Calculated band gap, effective electron mass, formation energy and volume per atom for crystals that contain oxygen

The values in the table are computed ones: the band gap, effective electron mass, formation energy and volume per atom of 14 crystals that contain oxygen, from PBE runs in VASP.

| crystal | band gap (eV) | electron mass (mₑ) | formation energy (eV/atom) | volume per atom (Å³) |
|---|---|---|---|---|
| Ca2Zn5O7 (R3m) | 1.071 | 0.23 | -1.76 | 13.86 |
| WSnO5 (Pmn2_1) | 0.913 | 0.74 | -1.78 | 14.50 |
| AlGa4In3O12 (P-3m1) | 1.613 | 0.21 | -1.83 | 11.54 |
| ZrSiGe2O6 (P4/mmm) | 0.985 | 0.23 | -1.84 | 12.00 |
| Li2GaInO4 (C222_1) | 2.295 | 0.38 | -1.85 | 12.77 |
| CsYSn2O6 (P4/mmm) | 0.785 | 0.17 | -1.94 | 14.03 |
| HfSiGeSnO8 (P-1) | 1.912 | 0.33 | -2.24 | 10.74 |
| LaNbPb2O6 (Amm2) | 2.732 | 0.59 | -2.25 | 18.68 |
| ZrTi2Pb3O9 (P4/mmm) | 1.640 | 0.77 | -2.34 | 13.28 |
| HfIn2SiO7 (Cm) | 2.639 | 0.42 | -2.39 | 13.99 |
| KNa2Nb3O9 (P3m1) | 2.412 | 0.83 | -2.54 | 12.95 |
| LaLuMgO4 (I4mm) | 2.966 | 0.57 | -3.07 | 12.87 |
| Ba3SrZr4O12 (Pm) | 3.295 | 0.57 | -3.29 | 14.97 |
| La2MgTiO6 (P2_1/c) | 3.197 | 2.23 | -3.29 | 12.48 |

There is a tendency in the table: a larger band gap mostly comes with a lower formation energy. An example that breaks the trend is Ca2Zn5O7, which has a larger band gap than CsYSn2O6 (1.071 eV and 0.785 eV) but a formation energy that is higher (-1.76 eV/atom and -1.94 eV/atom). Li2GaInO4 and ZrTi2Pb3O9 do not follow the tendency either. With 2.295 eV for Li2GaInO4 and 1.640 eV for ZrTi2Pb3O9, the band gap is larger for Li2GaInO4, while the formation energy is higher for Li2GaInO4, at -1.85 eV/atom against -2.34 eV/atom. Averaged over the 3 crystals that contain lanthanum, the band gap is 2.965 eV. For the remaining crystals the average is 1.778 eV.